# A look at density, mean nearest-neighbour distance and formation energy across crystals that contain tellurium

We calculated density, mean nearest-neighbour distance and formation energy for 10 crystals that contain tellurium with PBE+D3(BJ), using GPAW 26.7.0, and put the results in the table below.

```
crystal	structure	density (g/cm³)	mean nearest-neighbour distance (Å)	formation energy (eV/atom)
BiSbTe	P3m1	7.86	3.03	-0.087
Bi3TeSe2	P-3m1	8.30	2.97	-0.265
Zn2Sb2Te5	P-3m1	6.86	2.90	-0.153
In2TeSe	R3m	5.70	2.75	-0.365
In4Te2SeS	Pm	5.53	2.70	-0.384
Zn3In2Te6	P3m1	5.89	2.69	-0.270
Sn3Te2S4	P3m1	5.48	2.68	-0.343
GaInTeSe	Pm	5.51	2.59	-0.382
ScAuTeS	R3m	6.42	2.51	-0.722
P2TeO8	Pnnm	3.89	1.59	-1.499
```

- There's a general trend here: the larger the mean nearest-neighbour distance, the higher the formation energy, more or less.
- In2TeSe and Zn3In2Te6 don't follow the trend. The mean nearest-neighbour distance of In2TeSe is 2.75 Å, that of Zn3In2Te6 2.69 Å, yet In2TeSe has the lower formation energy: -0.365 eV/atom against -0.270 eV/atom.
- There's a further exception with Sn3Te2S4 and In4Te2SeS. The mean nearest-neighbour distance of In4Te2SeS (2.70 Å) is larger than that of Sn3Te2S4 (2.68 Å), and yet the formation energy of In4Te2SeS, -0.384 eV/atom, is lower than that of Sn3Te2S4, -0.343 eV/atom.
- Of all the crystals listed, BiSbTe comes out with the largest mean nearest-neighbour distance, 3.03 Å, while P2TeO8 has the smallest, 1.59 Å.